Using UPET with PET-OMAD-S, we computed the elastic constant C13 and bulk modulus of 9 crystals of space group P3m1 that contain sulfur, and the table reports the results.

```
crystal     C13 (GPa)  bulk modulus (GPa)
Zn3HgSeS3          44               65.63
Hg6Te3Se2S         32               44.86
Zn6Te3Se2S         32               55.85
Zn2Cd2SeS3         43               62.87
MgPb2SeS2          43               56.05
Be3CdSe2S2         40               72.37
MgBeCdS3           45               63.92
Cd6Te3Se2S         33               45.37
Hg2SeS             39               53.53
```

Crystals with a higher bulk modulus tend to have a higher elastic constant C13 as well, although the trend is not strict. Be3CdSe2S2 runs against this trend. Its bulk modulus is higher than that of MgBeCdS3 (72.37 GPa against 63.92 GPa), yet its elastic constant C13 is lower (40 GPa against 45 GPa). In the series Zn6Te3Se2S 32 GPa, Cd6Te3Se2S 33 GPa, Hg6Te3Se2S 32 GPa, only one element changes, moving down a group of the periodic table, but the elastic constant C13 does not change in one direction throughout.